The table below lists 12 films with (0001) faces with their work function and density of states near the Fermi level, all calculated with r2SCAN in GPAW. We take the crystal structures as relaxed earlier with PBEsol.

| crystal | crystal structure | film | work function (eV) | DOS within 0.2 eV of the Fermi level (states/eV per atom) |
|---|---|---|---|---|
| IrRu(0001) | – | 9 Å, Ir at the surface | 5.4 | 0.85 |
| Pd(0001) | hcp | 13.7 Å | 5.3 | 2.09 |
| Rh3W(0001) | P6_3/mmc | 10.8 Å | 5.2 | 0.96 |
| Ru(0001) | hcp | 6.4 Å | 5.0 | 0.86 |
| Cu(0001) | hcp | 8.2 Å | 4.8 | 0.35 |
| Pb3Sb2(0001) | – | 15 Å, Sb at the surface | 4.6 | 0.60 |
| Li3Ga2(0001) | R-3m | 18.4 Å | 4.4 | 0.33 |
| TaGe2(0001) | P6_222 | 6.7 Å | 4.3 | 0.60 |
| In3Ni2(0001) | P-3m1 | 15.8 Å | 4.3 | 0.32 |
| Ga2InAu2(0001) | – | 13 Å, Ga at the surface | 4.2 | 0.33 |
| Al(0001) | – | 7 Å, Al at the surface | 3.9 | 0.33 |
| Pb(0001) | hcp | 14.6 Å | 3.8 | 0.63 |

Crystals with a higher density of states near the Fermi level mostly have a larger work function as well, although this is a tendency rather than a strict rule. An exception appears with Pb(0001) and Li3Ga2(0001). The work function of Pb(0001) is smaller (3.8 eV, against 4.4 eV for Li3Ga2(0001)), even though Pb(0001) has the higher density of states near the Fermi level (0.63 states/eV per atom, against 0.33 states/eV per atom).